Table of volume per atom and density for crystals of space group P-42m

Below are volume per atom and density of 14 crystals of space group P-42m. All values were calculated in MACE with MACE-MPA-0.

```
crystal     volume per atom (Å³)  density (g/cm³)
Al2GaBAs4                   21.0             4.29
Hf2TiSnO8                   11.0             8.18
Si6SnPb                     24.5             4.20
ZrHf2SiO8                   10.7             7.79
MgCd3Se2S2                  27.4             4.42
B4Sb2AsP                    15.5             5.27
Li7MnAs4                    19.3             2.90
Sc2CdSe4                    30.7             4.00
Cu8SO3                      14.6             5.60
Zn4TeSe2O                   21.3             5.50
LiInO                       16.8             4.55
GaIn6BN8                    13.7             6.68
Zn4TeSeS2                   23.4             4.71
Zr3HfO8                     11.7             6.89
```

Sc2CdSe4 has the largest volume per atom (30.7 Å³), ZrHf2SiO8 the smallest volume per atom (10.7 Å³). A larger volume per atom tends to go with a lower density, with some exceptions. The trend does not hold for MgCd3Se2S2 and Li7MnAs4. MgCd3Se2S2 has the larger volume per atom, 27.4 Å³ against 19.3 Å³, but its density is higher, 4.42 g/cm³ against 2.90 g/cm³. MgCd3Se2S2 has the larger volume per atom yet is denser than Li7MnAs4, because its atoms are heavier on average: 73 u against 34 u. Averaged over the 4 crystals that contain selenium, the volume per atom is 25.7 Å³. Over the others it is 15.9 Å³.